This table gathers the minimum direct gap, ionisation energy and electron affinity of 11 films with (110) faces, all computed at the PBE level with CP2K. Relaxation of the crystal structures preceded these calculations and was carried out with r2SCAN.

\begin{tabular}{lrrrrr}
\hline
crystal & crystal structure & film & minimum direct gap (eV) & ionisation energy (eV) & electron affinity (eV) \\
\hline
ZrCoBi(110) & half-Heusler & 11.0 Å & 0.22 & 4.0 & 3.86 \\
InAgSe2(110) & I-42d & 10.7 Å & 1.03 & 5.6 & 4.61 \\
GaCuS2(110) & I-42d & 5.6 Å & 1.37 & 5.5 & 4.45 \\
Ge(110) & diamond & 6.1 Å, H-capped & 1.52 & 4.6 & 3.36 \\
LaSO(110) & Cmce & 13.4 Å & 1.82 & 3.4 & 1.70 \\
AgGaS2(110) & I-42d & 8.2 Å & 1.87 & 6.0 & 4.22 \\
InAgS2(110) & I-42d & 4.2 Å & 2.24 & 6.1 & 3.98 \\
RbBr(110) & rock salt & 9.9 Å & 3.71 & 5.4 & 1.71 \\
SiO2(110) & I-42d & 10.6 Å & 4.22 & 8.2 & 3.98 \\
LiF(110) & rock salt & 12.9 Å & 6.18 & 7.1 & 0.96 \\
Rb2SiF6(110) & Fm-3m & 12.2 Å & 6.64 & 8.1 & 1.42 \\
\hline
\end{tabular}

- The spread in minimum direct gap is bounded by ZrCoBi(110), at 0.22 eV, and Rb2SiF6(110), at 6.64 eV.
- Read row by row, the table suggests that the ionisation energy mostly follows the minimum direct gap upward.
- The tendency does not hold everywhere. For LaSO(110), the minimum direct gap is 1.82 eV, above the 1.03 eV of InAgSe2(110), but the ionisation energy of LaSO(110), 3.4 eV, is lower than that of InAgSe2(110), 5.6 eV.